SevenNet 0.13.0 calculations with SevenNet-l3i5 gave the Young's modulus, minimum optical phonon frequency and bulk modulus of the 9 crystals that contain platinum tabulated below.

\begin{tabular}{lrrr}
\hline
crystal & Young's modulus (GPa) & min. optical phonon at Γ (cm⁻¹) & bulk modulus (GPa) \\
\hline
PtSn3Se2S6 (C2) & 45 & 55.84 & 34.42 \\
Al10CuPt4 (I4/mmm) & 47 & 33.35 & 114.62 \\
PtSi (Pnma) & 87 & -42.74 & 156.02 \\
Fe3Ni3Pt2 (P-4m2) & 139 & 38.98 & 179.51 \\
Fe3CoNi5Pt3 (Pmm2) & 183 & 54.45 & 198.15 \\
Ni5Pt (C2/m) & 186 & 75.27 & 209.68 \\
MnPt3 (Cu3Au type) & 223 & 109.24 & 217.72 \\
Pt2BC2 (I4/mmm) & 97 & -361.28 & 258.20 \\
FePt3 (Cu3Au type) & 276 & 118.17 & 301.84 \\
\hline
\end{tabular}

The minimum optical phonon frequency mostly follows the Young's modulus, being higher in crystals whose Young's modulus is higher. Against this, Pt2BC2 has a higher Young's modulus than PtSn3Se2S6 (97 GPa against 45 GPa) but a lower minimum optical phonon frequency (-361.28 cm⁻¹ against 55.84 cm⁻¹). The minimum optical phonon frequency ranges from -361.28 cm⁻¹ for Pt2BC2 to 118.17 cm⁻¹ for FePt3. Phonon frequencies listed as negative are imaginary. A structure with such a mode is not stable in the form given.